Calculated formation energy and density of crystals that contain indium

This table contains calculated values of formation energy and density for 11 crystals that contain indium. All calculations were done in UPET using PET-OMAD-S.

| crystal | structure | formation energy (eV/atom) | density (g/cm³) |
|---|---|---|---|
| Al2InP2N | P3m1 | -0.427 | 3.65 |
| ZnIn2S4 | I-4 | -0.643 | 4.28 |
| Al2In4Sb2AsP3 | Cm | -0.209 | 4.80 |
| Al4GaIn2BN8 | Cm | -0.780 | 4.95 |
| Sc4AlInN6 | C2 | -1.527 | 5.13 |
| In8Sb3As2P3 | Pm | -0.123 | 5.40 |
| GaInSbAs | Pmm2 | -0.142 | 5.58 |
| InN | R3m | -0.010 | 6.89 |
| BaHfInGe2 | Cmmm | -0.377 | 7.88 |
| InAg2 | R-3m | 0.026 | 9.80 |
| InIrBi | half-Heusler | -0.039 | 12.58 |

With 0.026 eV/atom, InAg2 has the highest formation energy in the table, while Sc4AlInN6 has the lowest, -1.527 eV/atom. A higher density usually goes together with a higher formation energy in this table. Sc4AlInN6 has a higher density than Al2InP2N (5.13 g/cm³ against 3.65 g/cm³), but its formation energy is lower (-1.527 eV/atom against -0.427 eV/atom). The 4 crystals that contain aluminium have a mean formation energy of -0.736 eV/atom. For the others, the mean is -0.187 eV/atom.